Below we give the net spin moments per atom for 17 crystals that contain carbon, as calculated with PBEsol in Quantum ESPRESSO. Before computing these values, we optimize the structures with PBE. Unlike the other columns, the mean atomic mass is not a calculated result. It follows from the formula alone. These calculations do not show whether all of these crystals can be made, and some of them exist only on paper.

```
crystal             mean atomic mass (u)  net moment per atom (μB)
MnBC (P-6m2)                       25.92                     1.179
FeBC (P6_3mc)                      26.22                     0.878
HfCr2CN2 (P3m1)                    53.75                     0.743
Mn6Ga2CN (P4/mmm)                  49.51                     0.731
Mn3GeC (Pm-3m)                     49.89                     0.595
FeCo2SnC (P4/mmm)                  60.89                     0.452
VMnAlC (P-6m2)                     36.22                     0.322
Sc3V3Tl2C2 (P-4m2)                 72.05                     0.283
ZrTi6CrC4 (P-6m2)                  39.87                     0.193
LaMn2Ge2C (P4/mmm)                 67.68                     0.191
Ti6CrAlC4 (P-6m2)                  34.52                     0.183
BaCoCO2 (P4/mmm)                   48.05                     0.161
SrCoCO2 (P4/mmm)                   38.11                     0.151
Ti2TaMoCN3 (P3m1)                  53.33                     0.137
HfVC (P3m1)                        80.48                     0.134
LiNi3C (Pm-3m)                     39.01                     0.122
VSiC2 (Pm)                         25.76                     0.044
```

With 1.179 μB, MnBC reaches the largest net spin moment per atom of the set. VSiC2 marks the other end with 0.044 μB. In this set, the net spin moment per atom does not follow the mean atomic mass in any evident way. With almost equal mean atomic mass, 53.75 u for HfCr2CN2 and 53.33 u for Ti2TaMoCN3, the two crystals still differ clearly in net spin moment per atom: 0.743 μB against 0.137 μB.